This table holds calculated substitution energy and maximum gap near the Fermi level for 9 lead-doped crystals. The calculations used PBEsol and were run in Quantum ESPRESSO 7.5.

```
crystal,crystal structure,defect,substitution energy (eV),max. gap near the Fermi level (eV)
MgAl2C2,P-3m1,"Pb-doped, cell of 30 atoms",5.40,0.99
GaInO3,R32,"Pb-doped, cell of 40 atoms",3.25,0.92
MgZnAl4S8,F-43m,"Pb-doped, cell of 28 atoms",3.07,0.62
GaIn3O6,R3,"Pb-doped, cell of 40 atoms",2.20,0.81
YNbO4,P2/c,"Pb-doped, cell of 24 atoms",7.98,2.03
ZnGa4CdO8,F-43m,"Pb-doped, cell of 28 atoms",3.70,1.02
Sc2Al2InN5,R3m,"Pb-doped, cell of 40 atoms",2.65,0.46
ScGaIn2O6,R3,"Pb-doped, cell of 40 atoms",3.30,1.44
ScZnGaO4,R3m,"Pb-doped, cell of 28 atoms",7.35,0.87
```

Where the maximum gap near the Fermi level is larger, the substitution energy is mostly higher too. An exception to this is Pb-doped ScGaIn2O6. Its maximum gap near the Fermi level (1.44 eV) is larger than that of Pb-doped ScZnGaO4 (0.87 eV), yet its substitution energy (3.30 eV) is lower than the 7.35 eV of Pb-doped ScZnGaO4.

The mean maximum gap near the Fermi level is 1.18 eV for the 6 crystals that contain oxygen and 0.69 eV for all other crystals in the table. At the top of the maximum gap near the Fermi level range is Pb-doped YNbO4 with 2.03 eV, and at the bottom is Pb-doped Sc2Al2InN5 with 0.46 eV.

All defects here are neutral. Their energies refer to atoms exchanged with the pure elements.